Calculations with PBEsol in CP2K 2026.2 provide the net spin moments per atom of the 12 crystals that contain chromium gathered in the table below. It should be said that the structures were not relaxed in these calculations but had been relaxed beforehand with PBE. Unlike the other columns, the mean atomic mass requires no calculation of this kind, since it is fixed by the formula alone.

| crystal | structure | net moment per atom (μB) | mean atomic mass (u) |
|---|---|---|---|
| ScCr2CuS4 | P4/mmm | 0.000 | 42.6 |
| TaCrN2 | P-6 | 0.303 | 65.2 |
| Rb4CrPtF12 | R-3m | 0.111 | 45.4 |
| CrReO4 | Immm | 0.011 | 50.4 |
| Cr5Te8 | P-3m1 | 1.104 | 98.5 |
| HfCrMoN3 | I4mm | 0.000 | 61.4 |
| MnCrTe2 | R3m | 2.250 | 90.5 |
| K4CrPtF12 | R-3m | 0.111 | 35.1 |
| ZrCrRu2 | P4/mmm | 0.000 | 86.3 |
| SrNbCrPbO6 | F-43m | 0.300 | 53.6 |
| Nb3Cr2N5 | C2/m | 0.531 | 45.3 |
| Cr4AlCuS8 | F-43m | 0.857 | 39.6 |

The net spin moment per atom and the mean atomic mass of these crystals do not appear to be related in any clear way.